The table lists the formation energy, density and volume per atom of 13 crystals of space group P-6m2, calculated with SevenNet-l3i5 in SevenNet. Mean atomic masses are taken from the formula and were not calculated.

| crystal | formation energy (eV/atom) | density (g/cm³) | volume per atom (Å³) | mean atomic mass (u) |
|---|---|---|---|---|
| In2SbAs | 0.0249 | 6.6 | 26.9 | 107 |
| Sr4AlGa3Ge4 | -0.5173 | 4.7 | 25.6 | 73 |
| Mg14CdSb | -0.0392 | 2.6 | 22.8 | 36 |
| Sr2Cd5Ni5 | -0.0918 | 7.1 | 20.0 | 86 |
| KCaCO3F | -2.4672 | 2.5 | 14.9 | 23 |
| TiNbAlC | -0.6816 | 5.2 | 14.4 | 45 |
| Ru4SiGe | -0.1811 | 10.2 | 13.7 | 84 |
| In2CdGeO6 | -1.3057 | 6.3 | 13.6 | 51 |
| TaCu2BrN2 | -0.0748 | 8.6 | 13.3 | 69 |
| Al2Co3Ir3 | -0.2973 | 12.9 | 13.0 | 101 |
| InNi4Si | -0.2246 | 8.5 | 12.3 | 63 |
| ScGaCu2O4 | -1.8310 | 5.2 | 12.2 | 38 |
| Fe5Pd | 0.0138 | 9.0 | 11.8 | 64 |

The highest density belongs to Al2Co3Ir3, the lowest to KCaCO3F. Mean atomic mass and density mostly rise together here.

Compare In2SbAs and Fe5Pd: the mean atomic mass is 107 u against 64 u, the density 6.6 g/cm³ against 9.0 g/cm³, so In2SbAs combines a higher mean atomic mass with a density that is lower. Despite heavier atoms, In2SbAs has the lower density. Each atom occupies 26.9 Å³ against 11.8 Å³ for Fe5Pd, and since density is mean atomic mass over volume per atom, the larger volume explains the result.